**Band gaps of crystals of space group P2**

For 6 crystals of space group P2, band gaps were computed using RPBE in Quantum ESPRESSO, and the results are collected below. Before these calculations, all structures had been relaxed using PBE. The mean atomic mass is not a calculated result. It follows directly from the formula.

```
crystal     band gap (eV)  mean atomic mass (u)
MgCdW2O8              3.2                 52.70
MgZnW2O8              3.2                 48.78
ZrHfTiGeO8            3.1                 43.18
ZrHf2TiO8             3.1                 52.01
MgZnTe2O8             1.3                 39.41
TiVO4                 0.0                 27.13
```

Broadly, where the band gap is larger, the mean atomic mass is higher too. Not every pair fits. MgZnW2O8 has 3.2 eV for the band gap and ZrHf2TiO8 has 3.1 eV, but the mean atomic mass of MgZnW2O8 (48.78 u) is lower than that of ZrHf2TiO8 (52.01 u).